VASP 6.6.1 calculations with r2SCAN gave the work function and surface energy of the 16 films that contain gold set out in the table.

```json
[
  {"crystal": "TlAuSe2(100)", "crystal structure": "I-4m2", "film": "5.5 Å", "work function (eV)": 5.04, "surface energy (J/m²)": 0.1},
  {"crystal": "AuSn(110)", "crystal structure": "CsCl type", "film": "9.9 Å", "work function (eV)": 4.35, "surface energy (J/m²)": 0.4},
  {"crystal": "AuSn4(100)", "crystal structure": "Ccce", "film": "13.1 Å", "work function (eV)": 4.34, "surface energy (J/m²)": 0.5},
  {"crystal": "Y5AuTe4(001)", "crystal structure": "I4/m", "film": "6.1 Å", "work function (eV)": 3.24, "surface energy (J/m²)": 0.5},
  {"crystal": "InAu3Sb2(100)", "crystal structure": "I4/mmm", "film": "5.9 Å", "work function (eV)": 4.56, "surface energy (J/m²)": 0.6},
  {"crystal": "CaCdAu2(110)", "crystal structure": "Heusler", "film": "4.9 Å", "work function (eV)": 3.26, "surface energy (J/m²)": 0.6},
  {"crystal": "InAg2Au(11-20)", "crystal structure": "P3m1", "film": "7.5 Å", "work function (eV)": 4.26, "surface energy (J/m²)": 0.6},
  {"crystal": "AgAu3(100)", "crystal structure": "I4/mmm", "film": "8.1 Å", "work function (eV)": 4.80, "surface energy (J/m²)": 1.1},
  {"crystal": "AgAu(11-20)", "crystal structure": "WC type", "film": "8.6 Å", "work function (eV)": 4.54, "surface energy (J/m²)": 1.1},
  {"crystal": "ThAu2Si2(100)", "crystal structure": "I4/mmm", "film": "8.6 Å", "work function (eV)": 4.38, "surface energy (J/m²)": 1.2},
  {"crystal": "Al5Cu4Au(010)", "crystal structure": "Cm", "film": "4.1 Å", "work function (eV)": 4.70, "surface energy (J/m²)": 1.3},
  {"crystal": "AuPt(11-20)", "crystal structure": "WC type", "film": "8.3 Å", "work function (eV)": 5.16, "surface energy (J/m²)": 1.5},
  {"crystal": "TiAu4(101)", "crystal structure": "I4/m", "film": "16.9 Å", "work function (eV)": 5.07, "surface energy (J/m²)": 1.5},
  {"crystal": "Zr5HfAgAu2(100)", "crystal structure": "Fmm2", "film": "9.2 Å", "work function (eV)": 3.75, "surface energy (J/m²)": 1.8},
  {"crystal": "Nb8Au(101)", "crystal structure": "I4/mmm", "film": "9.5 Å", "work function (eV)": 3.61, "surface energy (J/m²)": 2.5},
  {"crystal": "V8Au(101)", "crystal structure": "I4/mmm", "film": "5.8 Å", "work function (eV)": 3.87, "surface energy (J/m²)": 2.7}
]
```

No obvious pattern links the surface energy of these crystals to their work function. Surface energy runs from 0.1 J/m² for TlAuSe2(100) up to 2.7 J/m² for V8Au(101).